# Calculated minimum direct gap, lattice parameter a and density for crystals with the rock-salt structure

This table holds calculated minimum direct gap, lattice parameter a and density for 10 crystals with the rock-salt structure. The method was PBE, run in GPAW. The mean atomic mass is not a calculated result. It follows directly from the formula.

| crystal | minimum direct gap (eV) | mean atomic mass (u) | a (Å) | density (g/cm³) |
|---|---|---|---|---|
| PbTe | 0.8 | 167.40 | 6.55 | 7.90 |
| TlBr | 2.2 | 142.14 | 6.76 | 6.11 |
| InI | 1.3 | 120.86 | 7.02 | 4.64 |
| TlCl | 2.5 | 119.91 | 6.51 | 5.77 |
| TlF | 2.2 | 111.69 | 5.68 | 8.12 |
| LiI | 4.3 | 66.92 | 6.02 | 4.07 |
| RbCl | 4.9 | 60.46 | 6.68 | 2.70 |
| YN | 0.6 | 51.46 | 4.90 | 5.82 |
| KH | 3.4 | 20.05 | 5.69 | 1.45 |
| LiF | 8.8 | 12.97 | 4.08 | 2.54 |

Of all the crystals here, TlF has the highest density: 8.12 g/cm³. At the other end sits KH, with 1.45 g/cm³. Compare the density with the minimum direct gap. In most cases the crystal whose density is higher has the smaller minimum direct gap. Compare TlF and YN. TlF has the higher density, 8.12 g/cm³ against 5.82 g/cm³. But its minimum direct gap, 2.2 eV, is larger than the 0.6 eV of YN. Take the averages. The 3 crystals that contain thallium come to 6.67 g/cm³ in density, and the rest to 4.16 g/cm³. PBE tends to overestimate volumes slightly. This makes the densities slightly too low.